Calculated band gaps of crystals that contain zirconium

Calculations with PBE0@PBE in GPAW gave the band gaps listed here for 12 crystals that contain zirconium. The crystal structures were relaxed beforehand with PBEsol. Unlike the other columns, the mean atomic mass follows directly from each formula.

\begin{tabular}{lrrr}
\hline
crystal & structure & band gap (eV) & mean atomic mass (u) \\
\hline
ZrSi7C8 & P3m1 & 2.42 & 24 \\
ZrHfS4 & P-4m2 & 2.48 & 66 \\
BaZrS3 & Pnma & 2.67 & 65 \\
ZrMoO5 & Pm & 3.00 & 38 \\
ZrSi4GeN8 & Pm & 4.71 & 28 \\
Zr2HfSiO8 & Pm & 5.52 & 43 \\
SrZrO3 & P4/mbm & 5.91 & 45 \\
SrZrO3 & I4/mcm & 6.35 & 45 \\
ZrHfO4 & P2\_12\_12\_1 & 6.36 & 56 \\
Sr2ZrHfO6 & I4/m & 6.46 & 54 \\
ZrO2 & I4/m & 6.55 & 41 \\
ZrHfO4 & Pmmn & 6.97 & 56 \\
\hline
\end{tabular}

Of all entries, ZrHfO4 (Pmmn) has the largest band gap (6.97 eV) and ZrSi7C8 the smallest (2.42 eV). Within this table, the mean atomic mass does not follow the band gap in any clear way. Averaged over the 8 crystals that contain oxygen, the band gap is 5.89 eV. For the rest it is 3.07 eV.